Crystals of space group I4mm: density and net spin moment per atom

Using VASP at the PBEsol level, we obtain the density and net spin moment per atom for 15 crystals of space group I4mm. The table below summarizes them.

```
crystal     density (g/cm³)  net moment per atom (μB)
Mn2Fe2Co              8.537                     1.892
FeCoPt               13.811                     1.558
EuPdGe3               8.102                     1.352
EuPtGe3               9.571                     1.344
EuNiGe3               7.970                     1.339
SmInRh2Bi            10.146                     1.190
AlCoRu                8.376                     0.680
HfTiCrN3              8.943                     0.346
Hf2Ti2CrN5            9.419                     0.229
ZrRuPb2O6             8.873                     0.200
CaVPbO4               6.853                     0.122
CoAgRu               11.085                     0.055
TiAlBi2O6             7.933                     0.046
MnCoPt               13.580                     0.000
CaMgMnO4              4.071                     0.000
```

In the series EuNiGe3 1.339 μB, EuPdGe3 1.352 μB, EuPtGe3 1.344 μB, one element descends its group, and the net spin moment per atom rises at some steps and falls at others. We find no clear connection between the net spin moment per atom and the density of these crystals. Averaged over the 3 crystals that contain germanium, the net spin moment per atom is 1.345 μB. For the rest of the table it is 0.526 μB.